### The mean nearest-neighbour distance, formation energy and density of crystals that contain iridium

The table below gives the mean nearest-neighbour distance, formation energy and density of 7 crystals that contain iridium, calculated with r2SCAN in VASP. Unlike the other columns, the mean atomic mass needs no calculation, since the formula alone fixes it.

| crystal | mean atomic mass (u) | mean nearest-neighbour distance (Å) | formation energy (eV/atom) | density (g/cm³) |
|---|---|---|---|---|
| PtIr (CsCl type) | 194 | 2.698 | 0.416 | 21.3 |
| CoNiIrRuSi8 (P2/m) | 53 | 2.318 | -0.391 | 6.3 |
| InIr3 (Cu3Au type) | 173 | 2.801 | 0.085 | 18.5 |
| ZrIr2MoSi2 (Pmn2_1) | 105 | 2.498 | -0.890 | 11.6 |
| LaIr5 (P6/mmm) | 183 | 2.727 | -0.327 | 17.0 |
| Ir3RuO8 (Immm) | 67 | 1.961 | -1.019 | 10.4 |
| Ir3Te5Se (Cm) | 144 | 2.605 | -0.371 | 10.2 |

In most cases, going to a crystal with a larger mean nearest-neighbour distance also brings a higher formation energy. The tendency does not hold everywhere. Take InIr3 and PtIr: InIr3 has the larger mean nearest-neighbour distance, 2.801 Å against 2.698 Å, but its formation energy of 0.085 eV/atom is lower than the 0.416 eV/atom of PtIr. A similar mean nearest-neighbour distance does not mean a similar formation energy. For PtIr the values are 2.698 Å and 0.416 eV/atom, for LaIr5 they are 2.727 Å and -0.327 eV/atom.